Crystals that contain tin compared by mean nearest-neighbour distance and formation energy

This table gives the mean nearest-neighbour distance and formation energy of 10 crystals that contain tin. The figures were calculated, using rev-vdW-DF2 within VASP.

```
crystal             mean nearest-neighbour distance (Å)  formation energy (eV/atom)
GeSn3C2 (Imm2)                                   2.2790                        0.66
MgSnN2 (P3m1)                                    2.0577                       -0.38
Ta4Ge3Sn4C5 (P3m1)                               2.3075                        0.41
CdSnI2Br2 (C2/m)                                 2.9223                       -0.93
SnPbI4 (P2/m)                                    3.2137                       -0.88
Hf4Ge3Sn2C3 (P3m1)                               2.3596                        0.25
Zn2SnSb2Te6 (R3m)                                2.8769                       -0.17
VSnPbC (P3m1)                                    2.3795                        0.35
Si6GeSnO16 (C2/m)                                1.8006                       -2.53
SiSnTe2F2 (Pmn2_1)                               2.2182                       -1.22
```

Of the crystals listed, SnPbI4 has the largest mean nearest-neighbour distance (3.2137 Å) and Si6GeSnO16 the smallest (1.8006 Å). Sorting the crystals by formation energy does not bring any clear order to the mean nearest-neighbour distance.